I used LAMMPS 22 Jul 2025 with rigid-ion Morse to calculate the longitudinal speed of sound and Young's modulus of 6 crystals of space group Pmm2 that contain oxygen, and the table lists the results.

```
crystal,longitudinal speed of sound (km/s),Young's modulus (GPa)
Ca2ZrSnO6,7.3,193.4
BaCaZr2O6,7.5,237.0
BaSrZrSnO6,6.9,242.6
Zr4Ti3SnO16,8.8,291.6
Zr4TiSn3O16,8.2,296.9
TiSi2Ge4SnO16,9.0,350.0
```

A higher longitudinal speed of sound usually goes together with a higher Young's modulus in this table. The tendency does not hold for Ca2ZrSnO6 and BaSrZrSnO6. The longitudinal speed of sound is 7.3 km/s for Ca2ZrSnO6 and 6.9 km/s for BaSrZrSnO6, so it is higher for Ca2ZrSnO6, whereas the Young's modulus of Ca2ZrSnO6 (193.4 GPa) is lower than that of BaSrZrSnO6 (242.6 GPa).